Each of the 11 films that contain palladium in the table was calculated with PBE in SIESTA, and the columns give the maximum atomic spin moment, surface energy and density of states near the Fermi level that came out.

```
crystal        crystal structure    film  max. spin moment of an atom (μB)  surface energy (J/m²)  DOS within 0.2 eV of the Fermi level (states/eV per atom)
FeCo2Pd(110)                P4mm   7.5 Å                               3.0                    2.2                                                      0.934
Fe3Pd(111)            Cu3Au type   8.6 Å                               3.0                    2.0                                                      1.198
CoNiPd(11-20)               P3m1   5.3 Å                               2.0                    2.0                                                      1.241
Co2Pd(10-10)           CdI2 type   4.6 Å                               2.0                    2.2                                                      1.014
MnCo2Pd(110)                P4mm   7.8 Å                               4.2                    2.1                                                      0.859
CoPd(10-10)                 R-3m   4.6 Å                               2.1                    1.8                                                      1.336
Ni3Pd(100)                  Pmmn   6.3 Å                               0.8                    1.9                                                      2.066
Ni2PdPt(110)                Pmmm   4.3 Å                               0.9                    1.9                                                      1.829
FePd3(100)                  Pmmn   8.9 Å                               3.5                    1.5                                                      0.803
Ni5Pd(100)                  C2/m  18.6 Å                               0.8                    2.4                                                      1.776
FeCoPd2(110)                Pmmm   6.6 Å                               3.2                    1.7                                                      1.045
```

Crystals with a larger maximum atomic spin moment tend to have a lower density of states near the Fermi level, though this is not a strict rule. Compare Fe3Pd(111) with Co2Pd(10-10). Although Fe3Pd(111) has a larger maximum atomic spin moment (3.0 μB versus 2.0 μB), its density of states near the Fermi level is higher (1.198 states/eV per atom versus 1.014 states/eV per atom). Averaged over the 4 crystals that contain nickel, the maximum atomic spin moment is 1.1 μB. For the remaining crystals the average is 3.0 μB.